## Results for point defects in crystals that contain oxygen: density of states near the Fermi level and maximum atomic spin moment

For 7 point defects in crystals that contain oxygen, I calculated the density of states near the Fermi level and maximum atomic spin moment with r2SCAN as implemented in VASP. The results are collected in the following table. Before these calculations, I relaxed all structures with PBEsol.

```
crystal,crystal structure,defect,DOS within 0.4 eV of the Fermi level (states/eV per atom),max. spin moment of an atom (μB)
SrRuO3,Imma,16.7% N,0.24,0.3
HfTiV2O8,Cmm2,"Ti-on-V antisite (site 1 of 2), cell of 24 atoms",0.26,1.1
NiAg2O2,R-3m,12.5% N,0.29,1.1
CrO2,rutile,25% Fe,0.30,2.2
Al2CuO4,spinel,"S-doped, cell of 28 atoms",0.34,0.6
VClO,–,"25% S, sheet",0.38,1.8
NdBi2BrO4,P4/mmm,"Ge-doped, cell of 32 atoms",0.41,2.6
```

Of the crystals in the table, Ge-doped NdBi2BrO4 has the highest density of states near the Fermi level (0.41 states/eV per atom) and SrRuO3 with 16.7% N the lowest (0.24 states/eV per atom). As a rule, though with some exceptions, I find a larger maximum atomic spin moment for crystals whose density of states near the Fermi level is higher. This does not hold for S-doped Al2CuO4 and the Ti-on-V antisite in HfTiV2O8. Although the density of states near the Fermi level of S-doped Al2CuO4 is higher (0.34 states/eV per atom compared with 0.26 states/eV per atom), its maximum atomic spin moment of 0.6 μB is smaller than the 1.1 μB of the Ti-on-V antisite in HfTiV2O8.